Below are the outward shift of the neighbours, maximum shift of a host atom and gap between filled and empty levels of 14 point defects in crystals that contain oxygen. They come from r2SCAN calculations in the unnamed plane-wave code.

```
crystal    crystal structure                                                                   defect  mean outward shift of neighbours (Å)  max. shift of a host atom (Å)  gap between filled and empty levels (eV)
ZrHf3O8                P-4m2                        Zr-on-Hf antisite (site 2 of 2), cell of 48 atoms                                   0.0                            0.0                                       4.9
SrHfO3                  Pnma                                O vacancy (site 1 of 2), cell of 39 atoms                                   0.0                            0.1                                       1.2
Ba2ScTaO6             P4/mmm                                      Sc-on-Ba antisite, cell of 30 atoms                                  −0.1                            0.4                                       0.0
ZnO                rock salt                                             Zn vacancy, cell of 53 atoms                                   0.1                            0.1                                       0.0
La2O3                   C2/m  La vacancy, −2.4% biaxial strain in the (10-10) plane, cell of 29 atoms                                   0.3                            0.9                                       0.3
CaMo2PbO8                I-4                        Ca-on-Mo antisite (site 2 of 2), cell of 24 atoms                                   0.5                            0.6                                       1.9
NiSbO3                    R3                               Sb vacancy (site 2 of 2), cell of 39 atoms                                   0.0                            0.3                                       0.0
Ti3O                   P-31c                                O vacancy (site 2 of 2), cell of 47 atoms                                   0.0                            0.0                                       0.0
Zn2SiO4                I-42d                                             Si vacancy, cell of 27 atoms                                   0.2                            0.4                                       1.1
Ti2ZnCdO6                 R3                                O vacancy (3-fold site), cell of 39 atoms                                  −0.1                            0.6                                       1.6
Mg3Zn5O8                  Cm                        Mg-on-Zn antisite (site 1 of 4), cell of 32 atoms                                   0.0                            0.0                                       2.3
LiBiO3                   R-3                                             Bi vacancy, cell of 39 atoms                                   0.2                            0.4                                       0.6
K2WO4                   C2/m                                              W vacancy, cell of 27 atoms                                  −0.6                            1.2                                       2.4
YTaSi2O8               I-4m2                        Ta-on-Si antisite (site 2 of 2), cell of 36 atoms                                   0.2                            0.2                                       0.1
```

We find no clear link between gap between filled and empty levels and outward shift of the neighbours in these crystals.